### Calculated band gap, lattice parameter c and mean nearest-neighbour distance of crystals with the wurtzite structure

Each row is one of 8 crystals with the wurtzite structure, and the columns give its band gap, lattice parameter c and mean nearest-neighbour distance as calculated with PBE+D4 using VASP.

| crystal | band gap (eV) | c (Å) | mean nearest-neighbour distance (Å) |
|---|---|---|---|
| SiC | 2.268 | 5.04 | 1.881 |
| AlAs | 1.742 | 6.58 | 2.452 |
| GaAs | 0.476 | 6.59 | 2.450 |
| BiSb | 0.000 | 6.65 | 2.969 |
| CdS | 1.191 | 6.76 | 2.537 |
| InAs | 0.000 | 7.09 | 2.644 |
| CdTe | 0.751 | 7.56 | 2.822 |
| InSb | 0.000 | 7.60 | 2.830 |

A series in which one element moves down its group shows the band gap decreasing at every step: AlAs 1.742 eV, GaAs 0.476 eV, InAs 0.000 eV. Crystals with a larger mean nearest-neighbour distance mostly have a smaller band gap.

One pair that goes against it is CdS (mean nearest-neighbour distance 2.537 Å, band gap 1.191 eV) and GaAs (mean nearest-neighbour distance 2.450 Å, band gap 0.476 eV). CdS has the larger mean nearest-neighbour distance, yet its band gap is larger. Compare AlAs and GaAs: the mean nearest-neighbour distance is almost equal (2.452 Å against 2.450 Å), while the band gap is 1.742 eV against 0.476 eV.